Below are band gap and formation energy of 13 crystals of three elements. They come from PBEsol+D3 calculations run in SIESTA 5.4.2.

\begin{tabular}{lrrr}
\hline
crystal & structure & band gap (eV) & formation energy (eV/atom) \\
\hline
Rb4ClF3 & Pm-3m & 5.2 & -2.6709 \\
MgZnBr4 & P2/m & 3.6 & -1.5131 \\
LaAuO2 & R-3m & 2.7 & -2.2308 \\
Mg4TeS3 & P3m1 & 1.4 & -1.3275 \\
Ga3P2N & Cc & 1.1 & -0.4282 \\
CdSnO3 & R3c & 0.5 & -1.5453 \\
InSbSe3 & R3m & 0.3 & -0.4344 \\
Cd2HgTe3 & Pm & 0.3 & -0.1989 \\
GaTlSe2 & I4/mcm & 0.3 & -0.6007 \\
AsPTe3 & P2/m & 0.0 & 0.0579 \\
Ga2TeSe & P-6m2 & 0.0 & -0.4280 \\
MgCd7O8 & R3m & 0.0 & -1.3506 \\
Hg5TeSe4 & I-4m2 & 0.0 & -0.1715 \\
\hline
\end{tabular}

Crystals with a larger band gap mostly have a lower formation energy. One exception involves Ga3P2N and MgCd7O8. Of the two, Ga3P2N has the larger band gap, 1.1 eV to 0.0 eV. Its formation energy, at -0.4282 eV/atom, is higher than the -1.3506 eV/atom of MgCd7O8. Mg4TeS3 and CdSnO3 form one more exception. Mg4TeS3 has the larger band gap of the two, 1.4 eV against 0.5 eV. Its formation energy is higher all the same, -1.3275 eV/atom against -1.5453 eV/atom. The 4 crystals that contain selenium have a mean band gap of 0.1 eV. The others average 1.6 eV.

Band gaps calculated with PBEsol+D3 are usually smaller than measured ones.